### Calculated minimum direct gap and shear modulus of crystals of space group I-42m

None of the numbers below were measured. The minimum direct gap and shear modulus of these 10 crystals of space group I-42m were calculated with r2SCAN in the unnamed plane-wave code. One property here is not a result of the calculations at all: the mean atomic mass follows from the formula alone.

```
crystal     minimum direct gap (eV)  shear modulus (GPa)  mean atomic mass (u)
Zr2GeSnO8                     3.382                   75                 41.81
ZnCu2GeS4                     0.774                   37                 49.17
Ga4GeSb2Se                    0.327                   34                 84.25
Al4GeSb2Se                    1.105                   34                 62.88
Zn4TeSe2S                     1.884                   30                 72.39
GaCd2CuS4                     0.984                   24                 60.79
Mg2GaAgSe4                    2.000                   18                 67.76
Ag2HgSiTe4                    0.208                   14                119.35
Li2HgSiTe4                    1.165                   12                 94.12
Ca2AlAgTe4                    2.231                    4                 90.68
```

There is a clear tendency here for a higher shear modulus to come with a lower mean atomic mass. Compare Ga4GeSb2Se with GaCd2CuS4. Ga4GeSb2Se has a higher shear modulus, 34 GPa against 24 GPa, and still its mean atomic mass, at 84.25 u, is higher than that of GaCd2CuS4, at 60.79 u. Likewise, Ag2HgSiTe4 has a higher shear modulus than Ca2AlAgTe4 (14 GPa and 4 GPa respectively), yet its mean atomic mass is higher: 119.35 u, compared with 90.68 u for Ca2AlAgTe4. Of all the crystals here, Zr2GeSnO8 has the highest shear modulus (75 GPa) and Ca2AlAgTe4 the lowest (4 GPa).